## Crystals that contain oxygen: mean nearest-neighbour distance and shear modulus

The table below lists mean nearest-neighbour distance and shear modulus for 10 crystals that contain oxygen, calculated with PBE in VASP.

```
crystal            mean nearest-neighbour distance (Å)  shear modulus (GPa)
Mg4CdO5 (Immm)                                    2.12                90.36
Ca2GeO4 (Pbam)                                    2.06                70.10
Li2TaNbO6 (Pmm2)                                  1.94                62.69
BiVO4 (Cmmm)                                      1.96                59.65
LiTa2AgO6 (R3)                                    2.01                58.66
ScGaBi2O6 (R3)                                    2.07                41.91
YPbPO (P4/mmm)                                    2.75                41.26
Zn4TeSeO2 (P-42m)                                 2.21                24.79
KCuO (P4/mmm)                                     2.16                23.69
K8SeO3 (Pm-3m)                                    2.93                 6.49
```

Crystals with a higher shear modulus tend to have a smaller mean nearest-neighbour distance, though not in every case. For Mg4CdO5 and BiVO4 the order is different: Mg4CdO5 has the higher shear modulus (90.36 GPa versus 59.65 GPa), while its mean nearest-neighbour distance (2.12 Å) is larger than that of BiVO4 (1.96 Å). The mean nearest-neighbour distance is largest for K8SeO3, with 2.93 Å, and smallest for Li2TaNbO6, with 1.94 Å.